**Computed elastic constant C44 and longitudinal speed of sound across crystals of two elements**

The table lists elastic constant C44 and longitudinal speed of sound for 7 crystals of two elements. All values were calculated with PET-OMAD-S in UPET.

```
crystal   structure  C44 (GPa)  longitudinal speed of sound (km/s)
CsH       rock salt          5                               2.234
LiSb         P4/mmm          7                               3.422
LuTl3    Cu3Au type         18                               2.111
YSb       rock salt         22                               4.311
PtBi2          Pa-3         27                               3.045
Cu3Au    Cu3Au type         66                               4.138
Ta3Pt         Pm-3n         75                               4.431
```

Compare the two ends. Ta3Pt shows the highest longitudinal speed of sound, 4.431 km/s. LuTl3 shows the lowest longitudinal speed of sound, 2.111 km/s. There is a tendency here. Crystals with a higher longitudinal speed of sound mostly show a higher elastic constant C44 too. One exception is CsH compared with LuTl3. The longitudinal speed of sound of CsH is higher (2.234 km/s against 2.111 km/s). Its elastic constant C44, 5 GPa, is still lower than the 18 GPa of LuTl3.